# A table of volume per atom and density for crystals that contain boron

Below are 9 crystals that contain boron. For each one the table gives the volume per atom and density, as calculated with PBE in VASP.

| crystal | volume per atom (Å³) | density (g/cm³) |
|---|---|---|
| B2PN (P4/mmm) | 8.2 | 3.38 |
| MnB (Pnma) | 8.3 | 6.55 |
| SnPbB12 (P4/mmm) | 10.7 | 5.07 |
| TiTa3B4 (Pm-3m) | 12.0 | 10.94 |
| Al2B2AsN3 (Amm2) | 12.6 | 3.16 |
| Hf2Nb4B5 (C2) | 13.8 | 8.55 |
| PdB3P3 (Amm2) | 16.4 | 3.36 |
| InBP2 (R3m) | 18.5 | 4.21 |
| In4B2AsP5 (Pm) | 21.1 | 4.66 |

The table spans volume per atom values from 8.2 Å³ for B2PN up to 21.1 Å³ for In4B2AsP5. In this table, density and volume per atom show no clear relation to each other. For reference, density equals mean atomic mass over volume per atom. Taking u and Å³ as units, a factor of 1.6605 turns the ratio into g/cm³. Despite nearly matching density (3.38 g/cm³ for B2PN, 3.36 g/cm³ for PdB3P3), the two differ clearly in volume per atom, with 8.2 Å³ and 16.4 Å³.

The volumes from PBE are usually slightly larger than measured, so the densities here are likely slightly low.